## Calculated mean nearest-neighbour distance and density of crystals of four elements

I used Quantum ESPRESSO 7.5 with PBEsol to calculate the mean nearest-neighbour distance and density of 10 crystals of four elements. The table collects the results. I did not calculate the mean atomic mass. It follows directly from the formula of each crystal.

```
crystal     structure  mean atomic mass (u)  mean nearest-neighbour distance (Å)  density (g/cm³)
LiHgAs3O6          R3                  48.0                               1.8332            4.196
AlGa3P2N2        Cmm2                  40.8                               2.0700            4.448
InCd2CuS4       I-42m                  66.4                               2.3685            4.882
CaFe2GeO6       Fm-3m                  32.0                               2.0111            5.191
Ga2In2As3P       Pmm2                  78.1                               2.4712            5.262
BaSrGa4Te8         C2                 108.9                               2.7588            5.552
Cu8SeSO2        F-43m                  54.3                               1.8849            5.564
Ba2CaBiN       P4/mmm                 107.5                               2.8240            5.960
K3TaSb2O9        Cmmm                  45.7                               2.1514            6.018
LaNiPtSi2        I4mm                  89.8                               2.5124            8.749
```

As a rule, the mean atomic mass and the mean nearest-neighbour distance rise together in this table, though not in every case. One deviation concerns LiHgAs3O6 and AlGa3P2N2: with 48.0 u against 40.8 u, LiHgAs3O6 has the higher mean atomic mass, yet its mean nearest-neighbour distance, 1.8332 Å, is smaller than the 2.0700 Å of AlGa3P2N2. The mean nearest-neighbour distance ranges from 1.8332 Å for LiHgAs3O6 to 2.8240 Å for Ba2CaBiN.